Using SIESTA with PBEsol, we computed the Fermi velocity and density of states near the Fermi level of 12 crystals of two elements. The results are listed in the table.

| crystal | structure | mean Fermi velocity (×10⁵ m/s) | DOS within 0.2 eV of the Fermi level (states/eV per atom) |
|---|---|---|---|
| ZrPt | Cmcm | 4.3 | 0.4 |
| YRh | CsCl type | 4.9 | 0.5 |
| CrP | rock salt | 4.4 | 0.7 |
| PdPt3 | Fm-3m | 4.6 | 1.0 |
| Ti3Ga | I4/mmm | 2.5 | 0.9 |
| MoB | Cmcm | 5.9 | 0.4 |
| Al2Ru | antifluorite | 7.7 | 0.4 |
| NbAg | Pmma | 5.1 | 0.6 |
| ZrNi | CsCl type | 4.6 | 1.1 |
| Fe3Ni | Cu3Au type | 2.5 | 1.4 |
| GeSn | I-4m2 | 12.6 | 0.4 |
| TiPd | CsCl type | 3.6 | 1.5 |

Crystals with a higher density of states near the Fermi level tended to have a lower Fermi velocity. This did not hold for NbAg and ZrPt. The density of states near the Fermi level of NbAg was higher, 0.6 states/eV per atom against 0.4 states/eV per atom, yet its Fermi velocity was higher, 5.1 ×10⁵ m/s against 4.3 ×10⁵ m/s. Another exception was ZrNi compared with Ti3Ga. With 1.1 states/eV per atom, ZrNi had the higher density of states near the Fermi level (against 0.9 states/eV per atom for Ti3Ga), yet we obtained a higher Fermi velocity for ZrNi, 4.6 ×10⁵ m/s against 2.5 ×10⁵ m/s.